Below are ionisation energy and electron affinity of 9 films that contain fluorine. All values come from r2SCAN+D3(BJ)-ATM calculations run in the unnamed code.

```
crystal         crystal structure    film  ionisation energy (eV)  electron affinity (eV)
KSrCO3F(11-20)              P-6m2  10.5 Å                    5.73                   1.405
KF(110)                 rock salt   9.4 Å                    5.94                   0.454
KCaCO3F(11-20)              P-6m2  10.3 Å                    6.02                   1.293
SrF2(311)                fluorite  10.6 Å                    7.22                   1.062
BaZnF4(010)                Cmc2_1  14.6 Å                    7.56                   2.139
K2NaAlF6(110)               Fm-3m   5.7 Å                    7.76                   1.423
Li2TiF6(001)             P4_2/mnm   4.5 Å                    8.89                   3.636
GaInF6(11-20)                 R-3   7.8 Å                   10.07                   5.756
RbSbF6(11-20)                 R-3   7.7 Å                   10.20                   3.769
```

Where the ionisation energy is higher, the electron affinity is larger in most cases. SrF2(311) and KSrCO3F(11-20) run against this: SrF2(311) has the higher ionisation energy (7.22 eV against 5.73 eV), yet its electron affinity is smaller, 1.062 eV against 1.405 eV.